Defect formation energy, maximum gap near the Fermi level and outward shift of the neighbours of point defects in crystals that contain hydrogen

Calculations with r2SCAN in VASP give the defect formation energy, maximum gap near the Fermi level and outward shift of the neighbours shown here. The set holds 10 point defects in crystals that contain hydrogen.

```
crystal,crystal structure,defect,defect formation energy (eV),max. gap near the Fermi level (eV),mean outward shift of neighbours (Å)
YH2Cl,P6/mmm,"Cl vacancy, cell of 31 atoms",4.78,0.7,0.09
Li2PtH4,I4/mmm,"H vacancy, cell of 27 atoms",1.47,0.9,-0.01
MnH4Cl2O2,C2/m,"H vacancy, cell of 35 atoms",1.65,1.2,0.11
LiH2N,I-4,"H vacancy (site 2 of 2), cell of 31 atoms",2.27,1.9,0.04
CsRbH2,P4/mmm,"Rb-on-Cs antisite, cell of 32 atoms",0.06,2.8,-0.06
CsCaH3,cubic perovskite,"Ca vacancy, cell of 39 atoms",7.67,3.2,0.10
KH,rock salt,"K vacancy, cell of 31 atoms",3.50,3.9,0.19
NaHS,P2_1/m,"Na vacancy, cell of 35 atoms",3.67,4.1,-0.11
NaH,rock salt,"Na vacancy, cell of 53 atoms",2.94,4.4,0.17
CsP2H5O8,P-1,"O vacancy (site 8 of 8), cell of 31 atoms",3.22,6.7,-0.66
```

Defect formation energy spans from 0.06 eV for the Rb-on-Cs antisite in CsRbH2 to 7.67 eV for the Ca vacancy in CsCaH3. So the Ca vacancy in CsCaH3 has the highest defect formation energy and the Rb-on-Cs antisite in CsRbH2 the lowest defect formation energy. Defect formation energy and maximum gap near the Fermi level do not follow each other in any clear way in this set.

Each defect is neutral. The energies count atoms as exchanged with the pure elements.